Calculations with PET-OMAD-S in UPET provide the bulk modulus, volume per atom, shear modulus and elastic constant C13 of 8 crystals that contain nitrogen, which are given in the table below.

| crystal | bulk modulus (GPa) | volume per atom (Å³) | shear modulus (GPa) | C13 (GPa) |
|---|---|---|---|---|
| InBSbN (P3m1) | 96 | 17.04 | 41.71 | 42.31 |
| ScAl2In3N6 (P3m1) | 151 | 13.57 | 59.18 | 102.36 |
| ScAl4GaN6 (P3m1) | 182 | 11.21 | 87.12 | 108.17 |
| YZrN2 (R-3m) | 191 | 12.82 | 142.21 | 111.20 |
| YSc2Al3N6 (P3m1) | 211 | 10.21 | 143.90 | 75.40 |
| TiTaN (P31m) | 225 | 12.50 | 122.41 | 150.72 |
| Ta3Nb2VN6 (P31m) | 285 | 10.99 | 164.12 | 154.12 |
| ZrMo3N4 (P-3m1) | 315 | 10.28 | 204.61 | 200.25 |

ZrMo3N4 shows the highest elastic constant C13 in the table (200.25 GPa), while the lowest belongs to InBSbN (42.31 GPa). As the bulk modulus increases, the elastic constant C13 mostly increases too. An exception is YSc2Al3N6. Its bulk modulus of 211 GPa exceeds the 182 GPa of ScAl4GaN6, but its elastic constant C13, 75.40 GPa, is lower than that of ScAl4GaN6, 108.17 GPa.